Calculated minimum direct gaps for crystals that contain phosphorus

The following table covers 12 crystals that contain phosphorus and gives their minimum direct gaps as calculated with LDA (VWN) in FLEUR. Before these runs, r2SCAN relaxes each crystal structure. The mean atomic mass does not come from the calculations. It follows directly from the formula.

| crystal | minimum direct gap (eV) | mean atomic mass (u) |
|---|---|---|
| Al4As3P (Pmm2) | 1.32 | 45.46 |
| CdSiP2 (I-42d) | 1.24 | 50.61 |
| AlIn2P3 (I-4m2) | 1.08 | 58.26 |
| Ga3As2P (Cc) | 0.68 | 65.00 |
| KCdP (P4/nmm) | 0.41 | 60.83 |
| RuP2 (Pnnm) | 0.94 | 54.34 |
| RbCdP (P4/nmm) | 0.34 | 76.28 |
| AlGa2P3 (P3m1) | 1.74 | 43.23 |
| B4PN3 (Pm) | 1.68 | 14.53 |
| InP (zinc blende) | 0.36 | 72.90 |
| Al4PN3 (Pm) | 0.55 | 22.62 |
| Al2GaInP4 (Amm2) | 1.21 | 45.30 |

The mean atomic mass and the minimum direct gap mostly move in opposite directions across the table. Compare CdSiP2 and Al4PN3. The mean atomic mass of CdSiP2 is higher, 50.61 u against 22.62 u, yet its minimum direct gap of 1.24 eV is larger than the 0.55 eV of Al4PN3. The minimum direct gap ranges from 0.34 eV for RbCdP up to 1.74 eV for AlGa2P3.